Calculations with optPBE-vdW, carried out in VASP 6.6.1, provide the volume per atom, minimum direct gap and formation energy of the 18 crystals that contain oxygen listed in the table below.

| crystal | structure | volume per atom (Å³) | minimum direct gap (eV) | formation energy (eV/atom) |
|---|---|---|---|---|
| LaGaAu2O4 | C2/m | 16.20 | 1.1 | -1.73 |
| SrSiO3 | cubic perovskite | 10.15 | 3.2 | -2.93 |
| BaSiO3 | cubic perovskite | 11.24 | 1.3 | -2.71 |
| CSO | R3m | 21.61 | 4.8 | -0.68 |
| GaCuO2 | R-3m | 11.48 | 1.5 | -1.49 |
| InAgO2 | R-3m | 15.43 | 0.9 | -1.21 |
| LaAlAu2O4 | C2/m | 15.41 | 1.6 | -2.08 |
| MgGeO3 | R-3 | 10.07 | 3.8 | -2.34 |
| Au2C2SN2O | Pm | 19.21 | 2.0 | 0.02 |
| Ag2C2SN2O | Pm | 18.38 | 2.3 | -0.08 |
| SiPbO3 | cubic perovskite | 10.59 | 3.3 | -1.95 |
| CO | P2_13 | 21.03 | 5.9 | -0.54 |
| SnPb3O6 | R3 | 17.17 | 1.8 | -1.37 |
| CdTiO3 | I4/mcm | 11.49 | 1.7 | -2.42 |
| LaScAu2O4 | C2/m | 16.96 | 2.5 | -2.36 |
| KInO2 | R-3m | 17.58 | 0.8 | -1.47 |
| NbAlO4 | P2_12_12 | 10.45 | 2.6 | -3.02 |
| Ba2ScBiO6 | R-3 | 15.23 | 1.6 | -2.68 |

Among these crystals, the formation energy is highest for Au2C2SN2O (0.02 eV/atom) and lowest for NbAlO4 (-3.02 eV/atom). In most cases, a higher formation energy is accompanied by a larger volume per atom.

The tendency does not hold for GaCuO2 and LaScAu2O4. The formation energy is -1.49 eV/atom for GaCuO2 and -2.36 eV/atom for LaScAu2O4, but the volume per atom of GaCuO2, 11.48 Å³, is smaller than the 16.96 Å³ of LaScAu2O4. A further exception is found for MgGeO3 and BaSiO3. Although MgGeO3 has the higher formation energy (-2.34 eV/atom against -2.71 eV/atom), its volume per atom of 10.07 Å³ is smaller than that of BaSiO3, which is 11.24 Å³. Among the 4 crystals that contain carbon, the formation energy averages -0.32 eV/atom, whereas the remaining crystals average -2.13 eV/atom. With values of -1.49 eV/atom and -1.47 eV/atom, GaCuO2 and KInO2 are nearly alike in formation energy, whereas their volume per atom of 11.48 Å³ and 17.58 Å³ sets them clearly apart.